## Crystals of space group R-3c compared by lattice parameter a, density and minimum direct gap

In this section we look at 6 crystals of space group R-3c, whose lattice parameter a, density and minimum direct gap were calculated with rSCAN in VASP and are given in the table below.

| crystal | a (Å) | density (g/cm³) | minimum direct gap (eV) |
|---|---|---|---|
| CdSiO3 | 5.06 | 6.814 | 3.284 |
| Al2O3 | 4.75 | 4.011 | 7.197 |
| CaCO3 | 5.00 | 2.728 | 5.816 |
| MgCO3 | 4.62 | 3.055 | 6.302 |
| CdGeO3 | 5.27 | 7.458 | 1.751 |
| CaGeO3 | 5.56 | 3.724 | 3.393 |

Of the crystals in the table, CaGeO3 has the largest lattice parameter a, 5.56 Å, and MgCO3 the smallest, 4.62 Å. On the whole, crystals with a larger lattice parameter a tend to have a smaller minimum direct gap, although the trend is not without exceptions. The tendency does not hold for Al2O3 and MgCO3. With a larger lattice parameter a (4.75 Å against 4.62 Å), Al2O3 still has a larger minimum direct gap (7.197 eV against 6.302 eV).